## Computed mean nearest-neighbour distance and minimum direct gap across crystals that contain germanium

Below are the calculated mean nearest-neighbour distance and minimum direct gap of 7 crystals that contain germanium. All values were obtained with PBE in VASP.

| crystal | structure | mean nearest-neighbour distance (Å) | minimum direct gap (eV) |
|---|---|---|---|
| Zn3Ge3P4Cl4 | Imm2 | 2.4179 | 0.28 |
| Ge2SnN4 | Imma | 1.9824 | 0.48 |
| TiGe3O8 | C2/m | 1.9125 | 1.89 |
| HfGeO4 | P-42_1m | 1.9532 | 2.29 |
| ZrTiGe2O6 | R3m | 1.9624 | 2.57 |
| TiGeO4 | P6_3mc | 1.7605 | 4.26 |
| Si3GeO8 | P3 | 1.6318 | 4.61 |

Zn3Ge3P4Cl4 shows the largest mean nearest-neighbour distance, 2.4179 Å, while Si3GeO8 shows the smallest mean nearest-neighbour distance, 1.6318 Å. As a rule, though with exceptions, the crystals with a larger minimum direct gap have a smaller mean nearest-neighbour distance. ZrTiGe2O6 and TiGe3O8 run against this tendency: ZrTiGe2O6 has the larger minimum direct gap (2.57 eV against 1.89 eV), yet its mean nearest-neighbour distance is larger (1.9624 Å against 1.9125 Å).